Band gap and ionisation energy: results for films that contain calcium

For 8 films that contain calcium, we calculated band gap and ionisation energy with PBE+D3(BJ) in VASP. The results are in the table. The structures were relaxed beforehand with PBE.

```
crystal           crystal structure                     film  band gap (eV)  ionisation energy (eV)
CaAl2SiPb(11-20)               P3m1                    8.7 Å           0.20                     3.7
CaZn2Sb2(10-11)                   –  14 Å, Zn at the surface           0.32                     3.9
Ca4LiGaAs4(010)                  Cm                    4.2 Å           1.04                     4.5
CaO(110)                  rock salt                    6.8 Å           2.24                     3.7
CaHCl(11-20)               P6_3/mmc                    5.8 Å           2.87                     4.6
BaCaF4(11-20)                  R-3m                    8.4 Å           5.51                     6.4
SrCa2F6(110)                   Immm                   13.0 Å           6.48                     7.8
CaF2(010)                      Pnma                    7.3 Å           6.56                     8.0
```

The largest band gap is found for CaF2(010) (6.56 eV), the smallest band gap for CaAl2SiPb(11-20) (0.20 eV). Crystals with a higher ionisation energy mostly have a larger band gap as well. Not all crystals follow this. CaZn2Sb2(10-11) has a higher ionisation energy than CaO(110), 3.9 eV against 3.7 eV. Its band gap, 0.32 eV, is still smaller than the 2.24 eV of CaO(110). The 3 crystals that contain fluorine have a mean band gap of 6.18 eV. For the others, the mean is 1.33 eV.